**Table of density of states near the Fermi level, maximum shift of a host atom, defect formation energy and outward shift of the neighbours for point defects in crystals that contain titanium**

The table lists the density of states near the Fermi level, maximum shift of a host atom, defect formation energy and outward shift of the neighbours of 8 point defects in crystals that contain titanium, calculated with rVV10 in the unnamed code.

| crystal | crystal structure | defect | DOS within 0.4 eV of the Fermi level (states/eV per atom) | max. shift of a host atom (Å) | defect formation energy (eV) | mean outward shift of neighbours (Å) |
|---|---|---|---|---|---|---|
| TiWMo2Te8 | Imm2 | Te vacancy (site 3 of 4), cell of 23 atoms | 0.58 | 0.077 | 2.852 | -0.1 |
| TiMnSe3 | Cm | Ti vacancy, cell of 29 atoms | 0.52 | 0.681 | 2.419 | 0.0 |
| Zr2TiSe4S2 | P3m1 | Se vacancy (site 2 of 4), cell of 35 atoms | 0.46 | 0.065 | 3.284 | 0.1 |
| TiNb2PtS8 | P3m1 | Pt-on-S antisite (site 2 of 8), cell of 36 atoms | 0.43 | 0.158 | 2.103 | 0.1 |
| TiMoSe2S2 | P3m1 | Se-on-Mo antisite, cell of 24 atoms | 0.44 | 0.220 | 4.791 | 0.1 |
| Zr3TiTe7Se | P3m1 | Zr vacancy (site 3 of 3), cell of 35 atoms | 0.56 | 0.622 | 4.489 | 0.2 |
| Hf4TiSe10 | P-3m1 | Se vacancy (site 5 of 5), cell of 44 atoms | 0.34 | 0.332 | 3.446 | 0.3 |
| TiPt2SnSe8 | P3m1 | Se vacancy (site 1 of 8), cell of 35 atoms | 0.37 | 0.418 | 1.840 | 0.4 |

- In most cases, the crystals with the larger outward shift of the neighbours have the lower density of states near the Fermi level.
- Against this tendency, the Zr vacancy in Zr3TiTe7Se has a larger outward shift of the neighbours than the Se vacancy in Zr2TiSe4S2 (0.2 Å against 0.1 Å) and yet a higher density of states near the Fermi level (0.56 states/eV per atom against 0.46 states/eV per atom).
- Of all entries, the Te vacancy in TiWMo2Te8 has the highest density of states near the Fermi level (0.58 states/eV per atom) and the Se vacancy in Hf4TiSe10 the lowest (0.34 states/eV per atom).

Only neutral defects are considered, and atoms added or removed are exchanged with the pure elements.